Calculated bulk modulus and formation energy of crystals that contain silver

The table below lists the bulk modulus and formation energy of 12 crystals that contain silver. All values were calculated with PBEsol using VASP.

```json
[
  {"crystal": "AgMo (WC type)", "bulk modulus (GPa)": 193, "formation energy (eV/atom)": 0.4949},
  {"crystal": "Ag3Rh (Cu3Au type)", "bulk modulus (GPa)": 149, "formation energy (eV/atom)": 0.2360},
  {"crystal": "Sc4Ag3Rh (Im-3m)", "bulk modulus (GPa)": 106, "formation energy (eV/atom)": -0.4357},
  {"crystal": "Ag3Sn (Cu3Au type)", "bulk modulus (GPa)": 101, "formation energy (eV/atom)": -0.0268},
  {"crystal": "Al3Ag (Cmmm)", "bulk modulus (GPa)": 93, "formation energy (eV/atom)": -0.0288},
  {"crystal": "YSc3Ag4 (Im-3m)", "bulk modulus (GPa)": 86, "formation energy (eV/atom)": -0.2919},
  {"crystal": "Mg4AgPd3Sb4 (P-43m)", "bulk modulus (GPa)": 83, "formation energy (eV/atom)": -0.5444},
  {"crystal": "Mg4TlAg3 (Im-3m)", "bulk modulus (GPa)": 64, "formation energy (eV/atom)": -0.1787},
  {"crystal": "BaAgSb (P6_3/mmc)", "bulk modulus (GPa)": 46, "formation energy (eV/atom)": -0.7952},
  {"crystal": "Na2InAgO2 (I4mm)", "bulk modulus (GPa)": 40, "formation energy (eV/atom)": -0.8356},
  {"crystal": "NaAgHgTe2 (P-4m2)", "bulk modulus (GPa)": 39, "formation energy (eV/atom)": -0.2586},
  {"crystal": "Na2Ag2TeSe (P4mm)", "bulk modulus (GPa)": 37, "formation energy (eV/atom)": -0.5499}
]
```

Crystals with a higher formation energy tend to have a higher bulk modulus as well. We should not read too much into this tendency. For Mg4TlAg3 the formation energy is -0.1787 eV/atom and for Sc4Ag3Rh it is -0.4357 eV/atom, so Mg4TlAg3 has the higher formation energy. Its bulk modulus, however, is lower, at 64 GPa against 106 GPa. The formation energy of AgMo, 0.4949 eV/atom, is the highest in the table, while that of Na2InAgO2, -0.8356 eV/atom, is the lowest. The mean formation energy is -0.5480 eV/atom for the 3 crystals that contain sodium, and -0.1745 eV/atom for those that do not.